Using SCAN as implemented in VASP 6.6.1, the density, minimum direct gap and mean nearest-neighbour distance of 6 crystals with the zinc-blende structure were calculated. The results are shown below.

| crystal | density (g/cm³) | minimum direct gap (eV) | mean nearest-neighbour distance (Å) |
|---|---|---|---|
| ZnSe | 5.3 | 1.83 | 2.44 |
| BeS | 2.4 | 6.27 | 2.10 |
| TiGe | 4.1 | 0.41 | 2.52 |
| BeO | 3.0 | 8.55 | 1.64 |
| BeTe | 5.1 | 3.98 | 2.44 |
| BeSe | 4.3 | 5.02 | 2.23 |

The mean nearest-neighbour distance ranges from 1.64 Å for BeO to 2.52 Å for TiGe. Where the mean nearest-neighbour distance is larger, the minimum direct gap is mostly smaller.